The minimum optical phonon frequency, volume per atom and density given here for 9 crystals that contain iron were obtained by calculation, using MACE-MPA-0 as implemented in MACE.

```
crystal             min. optical phonon at Γ (cm⁻¹)  volume per atom (Å³)  density (g/cm³)
MnFeB8 (P2/m)                                   220                   7.1             4.61
Fe5Ni (Cmmm)                                    141                  11.8             7.93
Fe2Ni3Pt3 (P4mm)                                 95                  13.2            13.70
FeCoPt (P3m1)                                    83                  13.2            12.95
Fe6Ge2C (P-62m)                                  67                  11.0             8.28
FePd4 (R-3m)                                     57                  14.9            10.70
TaFePb2O6 (P4/mmm)                             -110                  13.3             9.34
FePb2BiO6 (Fm-3m)                              -189                  14.1             9.12
Zr2FePbO6 (P4/mmm)                             -228                  14.6             6.17
```

In most cases, a crystal whose volume per atom is larger has a minimum optical phonon frequency that is lower, although there are exceptions. Compare Fe2Ni3Pt3 with Fe6Ge2C. Although Fe2Ni3Pt3 has the larger volume per atom (13.2 Å³, against 11.0 Å³ for Fe6Ge2C), its minimum optical phonon frequency of 95 cm⁻¹ is higher than the 67 cm⁻¹ of Fe6Ge2C.

The table follows the common convention of listing imaginary phonon frequencies as negative numbers. Any structure with one of these is not stable in its present form.